**Computed minimum optical phonon frequency and longitudinal speed of sound for a set of crystals of three elements**

For 10 crystals of three elements, the table reports the minimum optical phonon frequency and longitudinal speed of sound. All entries come from PBEsol calculations that we run in CP2K.

```
crystal           min. optical phonon at Γ (cm⁻¹)  longitudinal speed of sound (km/s)
KHBr2 (I4/mcm)                              37.13                               2.782
LaTlSe2 (R-3m)                              44.51                               3.223
Zn3Te2Se (Imm2)                             51.94                               3.970
AlWSe4 (C2/m)                               53.37                               4.062
TaNbTe8 (P422)                              56.07                               2.930
Bi2SbTe3 (P-3m1)                            56.59                               3.022
GaAlSb2 (R3m)                               58.03                               4.325
ZnSnO3 (R32)                                95.78                               5.921
YInN2 (R-3m)                               108.24                               6.291
V2FeW (Heusler)                            236.31                               6.143
```

With 236.31 cm⁻¹, V2FeW reaches the highest minimum optical phonon frequency of the set. KHBr2 marks the other end with 37.13 cm⁻¹. The longitudinal speed of sound and the minimum optical phonon frequency follow a common trend: where the longitudinal speed of sound is higher, the minimum optical phonon frequency is usually higher too. The trend does not hold for LaTlSe2 and TaNbTe8. Although the longitudinal speed of sound of LaTlSe2 is higher (3.223 km/s against 2.930 km/s), its minimum optical phonon frequency is lower (44.51 cm⁻¹ against 56.07 cm⁻¹).